Computed elastic constant C13, Young's modulus and Poisson's ratio for a set of crystals of space group R-3m that contain carbon

The table lists the elastic constant C13, Young's modulus and Poisson's ratio of 20 crystals of space group R-3m that contain carbon, calculated with PET-OMAD-S in UPET.

```json
[
  {"crystal": "Sb4C3", "C13 (GPa)": 20, "Young's modulus (GPa)": 84.43, "Poisson's ratio": 0.25},
  {"crystal": "TiB12C2", "C13 (GPa)": 49, "Young's modulus (GPa)": 383.40, "Poisson's ratio": 0.19},
  {"crystal": "Hf5Al2C3", "C13 (GPa)": 74, "Young's modulus (GPa)": 234.65, "Poisson's ratio": 0.22},
  {"crystal": "HfTaC2", "C13 (GPa)": 180, "Young's modulus (GPa)": 422.25, "Poisson's ratio": 0.24},
  {"crystal": "TaNbCN", "C13 (GPa)": 213, "Young's modulus (GPa)": 389.31, "Poisson's ratio": 0.28},
  {"crystal": "GaB12C2", "C13 (GPa)": 17, "Young's modulus (GPa)": 415.97, "Poisson's ratio": 0.15},
  {"crystal": "Hf5C2N3", "C13 (GPa)": 157, "Young's modulus (GPa)": 408.61, "Poisson's ratio": 0.23},
  {"crystal": "TiTaC2", "C13 (GPa)": 173, "Young's modulus (GPa)": 405.65, "Poisson's ratio": 0.24},
  {"crystal": "Ta2Nb3C5", "C13 (GPa)": 215, "Young's modulus (GPa)": 365.27, "Poisson's ratio": 0.29},
  {"crystal": "Zr5C2N3", "C13 (GPa)": 149, "Young's modulus (GPa)": 362.86, "Poisson's ratio": 0.24},
  {"crystal": "Ta2VMoC4", "C13 (GPa)": 224, "Young's modulus (GPa)": 412.98, "Poisson's ratio": 0.28},
  {"crystal": "ZnB12C2", "C13 (GPa)": -25, "Young's modulus (GPa)": 434.34, "Poisson's ratio": 0.13},
  {"crystal": "Hf4TaC5", "C13 (GPa)": 152, "Young's modulus (GPa)": 414.75, "Poisson's ratio": 0.22},
  {"crystal": "Hf2BC", "C13 (GPa)": 131, "Young's modulus (GPa)": 303.94, "Poisson's ratio": 0.25},
  {"crystal": "Ta2CS", "C13 (GPa)": 185, "Young's modulus (GPa)": 183.54, "Poisson's ratio": 0.35},
  {"crystal": "CdCN2", "C13 (GPa)": 77, "Young's modulus (GPa)": 60.06, "Poisson's ratio": 0.39},
  {"crystal": "TiAlC2", "C13 (GPa)": 179, "Young's modulus (GPa)": 277.53, "Poisson's ratio": 0.32},
  {"crystal": "SiC", "C13 (GPa)": 38, "Young's modulus (GPa)": 366.19, "Poisson's ratio": 0.19},
  {"crystal": "AlB12C2", "C13 (GPa)": 6, "Young's modulus (GPa)": 404.95, "Poisson's ratio": 0.15},
  {"crystal": "Hf2AsC", "C13 (GPa)": 116, "Young's modulus (GPa)": 251.32, "Poisson's ratio": 0.25}
]
```

CdCN2 has the highest Poisson's ratio in the table, 0.39. The lowest is that of ZnB12C2, 0.13. The table shows a broad positive relation between Poisson's ratio and elastic constant C13: a higher Poisson's ratio usually accompanies a higher elastic constant C13. A deviation: CdCN2 has Poisson's ratio 0.39 and elastic constant C13 77 GPa, while HfTaC2 has Poisson's ratio 0.24 and elastic constant C13 180 GPa. Although the Poisson's ratio of CdCN2 is higher, its elastic constant C13 is lower. Mean Poisson's ratio: 0.17 for the 5 crystals that contain boron, 0.27 for the rest.